For this report, the density, minimum direct gap and maximum zone-centre phonon frequency without LO shift of 9 crystals of two elements were calculated with PBEsol+D3 using GPAW 26.7.0, and the results are collected in the following table.

```
crystal    structure  density (g/cm³)  minimum direct gap (eV)  max. phonon at Γ, no LO shift (cm⁻¹)
InTe        P6_3/mmc            5.941                     0.31                                210.73
SnS2       CdI2 type            4.660                     1.68                                338.30
Li3P        P6_3/mmc            1.536                     2.02                                509.44
InSe        P6_3/mmc            5.718                     0.38                                231.44
ZnTe     zinc blende            5.931                     1.41                                190.58
GaAs        wurtzite            5.304                     0.50                                272.87
ZnF2          rutile            5.027                     3.38                                526.13
MgO        rock salt            3.637                     4.82                                410.44
MgF2          rutile            3.178                     6.96                                519.33
```

The maximum zone-centre phonon frequency without LO shift ranges from 190.58 cm⁻¹ for ZnTe, which has the lowest maximum zone-centre phonon frequency without LO shift, up to 526.13 cm⁻¹ for ZnF2, which has the highest maximum zone-centre phonon frequency without LO shift. In most cases, the crystals with a higher maximum zone-centre phonon frequency without LO shift are also the ones whose minimum direct gap is larger, so the two properties tend to rise together.

One exception can be seen when comparing InSe with ZnTe. Although InSe has the higher maximum zone-centre phonon frequency without LO shift (231.44 cm⁻¹ against 190.58 cm⁻¹), its minimum direct gap of 0.38 eV is smaller than that of ZnTe, which is 1.41 eV. Li3P and MgF2 have nearly the same maximum zone-centre phonon frequency without LO shift (509.44 cm⁻¹ and 519.33 cm⁻¹), but their minimum direct gap differs clearly, being 2.02 eV for Li3P and 6.96 eV for MgF2.